We report the minimum direct gap, Young's modulus and elastic constant C12 of 7 crystals of four elements. Each value was calculated with AM05, as implemented in VASP 6.6.1.

```
crystal	minimum direct gap (eV)	Young's modulus (GPa)	C12 (GPa)
Cs2YAgI6 (Fm-3m)	2.592	16.9	14.78
Cs2YAgCl6 (Fm-3m)	4.204	20.9	20.82
Mg2AlCuSe4 (I-42m)	1.434	54.5	47.45
GaInCu2O4 (P-3m1)	1.013	118.8	83.75
ScGaCu2O4 (P-3m1)	1.560	135.6	78.34
Mg2ZrTiO6 (P4/mmm)	1.196	204.3	166.13
Sr2TiPbO6 (P4/mmm)	0.937	206.1	79.28
```

A higher Young's modulus is, in most cases, accompanied by a higher elastic constant C12. Compared with GaInCu2O4, ScGaCu2O4 has a higher Young's modulus (135.6 GPa against 118.8 GPa) but a lower elastic constant C12 (78.34 GPa against 83.75 GPa), contrary to the trend.

Separating the 4 crystals that contain oxygen from the rest gives a mean Young's modulus of 166.2 GPa for this group and 30.8 GPa for the remainder. Sr2TiPbO6 has the highest Young's modulus in the table, and Cs2YAgI6 has the lowest Young's modulus.

Calculations of this kind do not show whether all of these crystals can be made, and some exist only on paper.